**Minimum direct gap, ionisation energy and electron affinity in films with (010) faces**

I calculated the minimum direct gap, ionisation energy and electron affinity of 8 films with (010) faces with HSE06 in the unnamed code, and the table below lists the results. I used structures relaxed with PBE as input for these calculations.

| crystal | crystal structure | film | minimum direct gap (eV) | ionisation energy (eV) | electron affinity (eV) |
|---|---|---|---|---|---|
| CoAuSe2C2(010) | Pc | 5.6 Å | 1.00 | 5.00 | 4.06 |
| GaIn4As5(010) | Imm2 | 10.8 Å | 1.18 | 5.24 | 4.07 |
| GaIn3N4(010) | Cm | 8.7 Å | 1.39 | 5.93 | 4.54 |
| MgCd3O4(010) | Cm | 8.9 Å | 2.23 | 6.58 | 4.36 |
| MgZn2O3(010) | Imm2 | 4.9 Å | 3.79 | 6.81 | 3.39 |
| Mg3Zn2O5(010) | Immm | 8.6 Å | 3.92 | 6.08 | 2.17 |
| Mg2ZnO3(010) | Immm | 8.6 Å | 3.94 | 5.94 | 2.01 |
| TiZnO3(010) | Pna2_1 | 10.2 Å | 4.27 | 7.73 | 3.49 |

I see the ionisation energy and the minimum direct gap rising together in most cases: a crystal with a higher ionisation energy usually has a larger minimum direct gap. MgCd3O4(010) does not fit this: its ionisation energy is higher than that of Mg2ZnO3(010) (6.58 eV against 5.94 eV), yet its minimum direct gap is smaller (2.23 eV against 3.94 eV). For the 4 entries that contain zinc, the mean minimum direct gap comes to 3.98 eV, compared with 1.45 eV for all others.